### Computed density, mean nearest-neighbour distance and formation energy for crystals that contain tungsten

The table holds 8 crystals that contain tungsten with their density, mean nearest-neighbour distance and formation energy, all calculated with r2SCAN+D3(BJ) using VASP.

```
crystal,density (g/cm³),mean nearest-neighbour distance (Å),formation energy (eV/atom)
WMoS6 (P4cc),4.13,2.1647,-0.4891
NbWMo2S8 (Pmm2),5.52,2.4094,-1.0825
TiNbReWS8 (Pmm2),5.79,2.4113,-1.0111
NbWSe2S2 (Pm),6.91,2.4585,-0.9550
NbW3Se8 (Pmm2),8.48,2.5370,-0.6995
HfW2MoSe8 (P1),8.30,2.5443,-0.7509
W4As4I3Br (Pm),9.12,2.6183,0.1004
W4Te5Se3 (Pm),9.24,2.6525,-0.2343
```

On the whole the mean nearest-neighbour distance goes up with the density, with some exceptions. Compare NbW3Se8 and HfW2MoSe8. The density of NbW3Se8 is higher (8.48 g/cm³ against 8.30 g/cm³), and still its mean nearest-neighbour distance is smaller (2.5370 Å against 2.5443 Å). The 4 crystals that contain sulfur have a mean density of 5.59 g/cm³, the others one of 8.79 g/cm³.